### A table of crystals of space group P-3m1: minimum optical phonon frequency, c-axis Drude plasma energy and maximum zone-centre phonon frequency without LO shift

The table below lists the minimum optical phonon frequency, c-axis Drude plasma energy and maximum zone-centre phonon frequency without LO shift of 10 crystals of space group P-3m1, all calculated with PBEsol in GPAW 26.7.0.

| crystal | min. optical phonon at Γ (cm⁻¹) | c-axis Drude plasma energy (eV) | max. phonon at Γ, no LO shift (cm⁻¹) |
|---|---|---|---|
| Hf2TiC3 | 128.14 | 3.688 | 692.8 |
| TiTaN2 | 195.11 | 3.940 | 552.8 |
| CrMoC2 | 250.26 | 4.264 | 734.6 |
| Hf2TaC3 | 106.63 | 5.158 | 663.1 |
| HfTa2C3 | 109.30 | 6.069 | 664.7 |
| Al2Ni | 170.41 | 6.383 | 362.3 |
| Al2Co | 174.24 | 6.391 | 350.8 |
| PtRh | 44.43 | 6.519 | 232.2 |
| TaW2 | 152.17 | 7.412 | 194.2 |
| NbW2 | 156.37 | 7.723 | 241.3 |

Of all the crystals here, NbW2 has the highest c-axis Drude plasma energy, at 7.723 eV, and Hf2TiC3 the lowest c-axis Drude plasma energy, at 3.688 eV. A higher c-axis Drude plasma energy tends to go with a lower maximum zone-centre phonon frequency without LO shift in this table.

The comparison of HfTa2C3 with TiTaN2 goes against the trend. With 6.069 eV to 3.940 eV, HfTa2C3 has the higher c-axis Drude plasma energy, but with 664.7 cm⁻¹ to 552.8 cm⁻¹, its maximum zone-centre phonon frequency without LO shift is the higher of the two. Those 4 crystals that contain carbon come out at 4.795 eV for the mean c-axis Drude plasma energy, and the remaining crystals at 6.395 eV.